**Minimum direct gaps for a set of crystals of two elements**

For 13 crystals of two elements I computed the minimum direct gaps with r2SCAN in VASP, and the results are collected in the table below. The geometries used here come from an earlier relaxation with PBE. The mean atomic mass in the table is not a calculated result but follows directly from the formula.

| crystal | mean atomic mass (u) | minimum direct gap (eV) |
|---|---|---|
| PbSe (rock salt) | 143 | 0.72 |
| Ga2S3 (R-3c) | 47 | 0.94 |
| CdTe (zinc blende) | 120 | 1.10 |
| Si4Ge (Cm) | 37 | 1.14 |
| MnO2 (Pnma) | 29 | 1.72 |
| SnO2 (I4_1/amd) | 50 | 2.26 |
| Na2Te (Pnma) | 58 | 2.29 |
| MgTe (P6_422) | 76 | 2.35 |
| MgTe (wurtzite) | 76 | 3.05 |
| Ta2O5 (Pbam) | 63 | 3.36 |
| HfO2 (fluorite) | 70 | 4.25 |
| AlN (zinc blende) | 20 | 4.62 |
| HfO2 (P6_422) | 70 | 5.03 |

HfO2 (P6_422) has the largest minimum direct gap in the table at 5.03 eV, while PbSe has the smallest at 0.72 eV. Sorting by mean atomic mass tells little about the minimum direct gap here, as the two do not appear to be related.